**Values of minimum direct gap, mean nearest-neighbour distance and effective electron mass calculated for crystals that contain molybdenum**

For 11 crystals that contain molybdenum, the minimum direct gap, mean nearest-neighbour distance and effective electron mass were calculated with r2SCAN. The calculations were performed with VASP, and the results are collected in the table.

| crystal | structure | minimum direct gap (eV) | mean nearest-neighbour distance (Å) | electron mass (mₑ) |
|---|---|---|---|---|
| BeMoO4 | F-43m | 4.62 | 1.6403 | 3.82 |
| WMoO6 | Amm2 | 1.86 | 1.7801 | 0.47 |
| Li3AlMo2As2O14 | P-1 | 3.31 | 1.7802 | 2.81 |
| CdMoSiO6 | P312 | 2.46 | 1.8603 | 1.22 |
| MgCdMo2O8 | P2 | 2.77 | 1.8731 | 1.77 |
| CsMo2BiO8 | P-3m1 | 3.94 | 1.9314 | 1.56 |
| CaTiMoO6 | P312 | 3.15 | 1.9727 | 2.49 |
| CaHfMoO6 | P312 | 3.17 | 1.9897 | 1.80 |
| SrMoSnO6 | P312 | 2.51 | 2.0114 | 0.85 |
| Sr2ZnMoO6 | I4/m | 2.77 | 2.0681 | 1.76 |
| SrMoSe4 | I4_1/a | 0.61 | 2.4681 | 0.80 |

- The largest minimum direct gap in the table is found for BeMoO4, at 4.62 eV, and the smallest for SrMoSe4, at 0.61 eV.
- In general, a larger effective electron mass is accompanied by a larger minimum direct gap.
- One deviation from the trend is found when CaTiMoO6 is compared with CsMo2BiO8: with a larger effective electron mass (2.49 mₑ against 1.56 mₑ), CaTiMoO6 nevertheless has a minimum direct gap that is smaller (3.15 eV against 3.94 eV).
- Among the crystals in the table, 3 contain strontium. Their mean minimum direct gap is 1.96 eV, while that of the others is 3.16 eV.